### Table of Young's modulus and lattice parameter c, crystals of space group Pbcn

6 crystals of space group Pbcn are listed below with their Young's modulus and lattice parameter c. All values were calculated with PET-OMat-S in UPET 0.3.1.

```
crystal  Young's modulus (GPa)  c (Å)
PbO2                       104   5.56
SnO2                       201   5.31
GeO2                       310   4.84
TiO2                       209   4.93
Ta2B                       158   5.55
SiO2                       505   4.53
```

The order by the lattice parameter c is the exact inverse of the order by the Young's modulus. Of all entries, SiO2 shows the highest Young's modulus (505 GPa) and PbO2 the lowest Young's modulus (104 GPa). Along SiO2 505 GPa, GeO2 310 GPa, SnO2 201 GPa, PbO2 104 GPa, one element moves down its group and the Young's modulus drops each time.